## Table: change in volume per atom and substitution energy of point defects in crystals that contain tin

The 13 point defects in crystals that contain tin in the following table were each treated with PBE in GPAW 26.7.0, and the table shows the calculated change in volume per atom and substitution energy.

| crystal | crystal structure | defect | change in volume (%) | substitution energy (eV) |
|---|---|---|---|---|
| MgCu4Sn | F-43m | Ga-doped, cell of 24 atoms | -1.3 | 0.2 |
| Cs2SnCl6 | Fm-3m | In-doped, cell of 36 atoms | -0.3 | 1.6 |
| Si5SnC6 | Cm | B-doped, cell of 24 atoms | 1.6 | 1.6 |
| Sn2SbCl | R-3m | Br-doped, cell of 28 atoms | 0.9 | 0.2 |
| SiGe2Sn | R3m | Ga-doped, cell of 28 atoms | 0.0 | -0.3 |
| Li2AgSn | F-43m | Au-doped, cell of 32 atoms | -0.3 | -0.6 |
| Si2Ge3Sn | P3m1 | P-doped, cell of 24 atoms | -0.8 | 0.0 |
| Cu2ZnSnS4 | I-4 | Mg-doped, cell of 32 atoms | 2.4 | -1.4 |
| Si5Ge6Sn | Pm | B-doped, cell of 24 atoms | -3.6 | 1.0 |
| SiGe2Sn3 | P3m1 | Bi-doped, cell of 24 atoms | 2.0 | 0.7 |
| Si5GeSnC5 | P3m1 | Al-doped, cell of 48 atoms | 0.7 | -0.5 |
| AuPtSn4 | R-3m | Bi-doped, cell of 24 atoms | 1.0 | 0.4 |
| Si3SnC4 | P3m1 | B-doped, cell of 32 atoms | 0.7 | 0.9 |

No clear trend links the substitution energy to the change in volume per atom in these results. Of the crystals in the table, Mg-doped Cu2ZnSnS4 has the largest change in volume per atom (2.4 %) and B-doped Si5Ge6Sn the smallest change in volume per atom (-3.6 %). The defects considered here carry no charge. Their energies are given for atoms exchanged with the pure elements.